The table lists 6 crystals of four elements with their minimum direct gap and effective electron mass. We calculated these values with MS2, using VASP. We used structures relaxed previously with PBE+D3(BJ). We list the mean atomic mass for reference. It derives from the formula, not from the calculations.

| crystal | minimum direct gap (eV) | mean atomic mass (u) | electron mass (mₑ) |
|---|---|---|---|
| LuAgPF | 0.78 | 83.2 | 1.092 |
| LuAgNF | 1.03 | 79.0 | 0.439 |
| SbAsTeSe2 | 0.36 | 96.4 | 0.182 |
| ScSbTeSe2 | 1.21 | 90.5 | 1.019 |
| ScBiTe2Se | 0.63 | 117.6 | 0.528 |
| BiSbTeSe2 | 0.44 | 123.3 | 0.128 |

A larger effective electron mass usually goes with a larger minimum direct gap in this set. Compare LuAgPF with LuAgNF. The effective electron mass is larger for LuAgPF (1.092 mₑ against 0.439 mₑ). The minimum direct gap is smaller for LuAgPF (0.78 eV against 1.03 eV).